# Calculated elastic constant C44, elastic constant C13 and elastic constant C11 of crystals that contain phosphorus

For 13 crystals that contain phosphorus, the elastic constant C44, elastic constant C13 and elastic constant C11 given below were calculated with PET-OMAD-S using UPET.

```
crystal     structure  C44 (GPa)  C13 (GPa)  C11 (GPa)
MoP            I4_1md      85.62     162.62      331.6
Nb6WP5C2         P3m1     152.55     152.04      315.3
LiPN2           I-42d     147.82     113.36      257.6
InPO4        I4_1/amd      67.92     125.60      236.1
Li2CuP       P6_3/mmc      30.52      16.76      176.6
Ga4SbPN2        I-42m      55.66      65.69      154.2
Al4GaAs2P3        R3m      35.14      40.17      138.4
AlInP2          P-4m2      43.81      57.75      128.8
AlGa2As2P       I-4m2      48.26      52.40      127.7
Al5SbAs2P2        R3m      31.41      38.01      117.2
In4As3P           R3m      22.95      31.09       97.2
In4SbP3         I-42m      37.11      44.63       81.1
AlPSe4            I-4      22.64      20.85       34.2
```

Crystals with a higher elastic constant C44 generally have a higher elastic constant C13 as well. Nb6WP5C2 has a higher elastic constant C44 than MoP (152.55 GPa against 85.62 GPa), yet its elastic constant C13 is lower, at 152.04 GPa against 162.62 GPa. The 5 crystals that contain aluminium have a mean elastic constant C13 of 41.84 GPa. For the others, the mean is 88.97 GPa. Of all entries, the highest elastic constant C13 belongs to MoP (162.62 GPa) and the lowest elastic constant C13 to Li2CuP (16.76 GPa).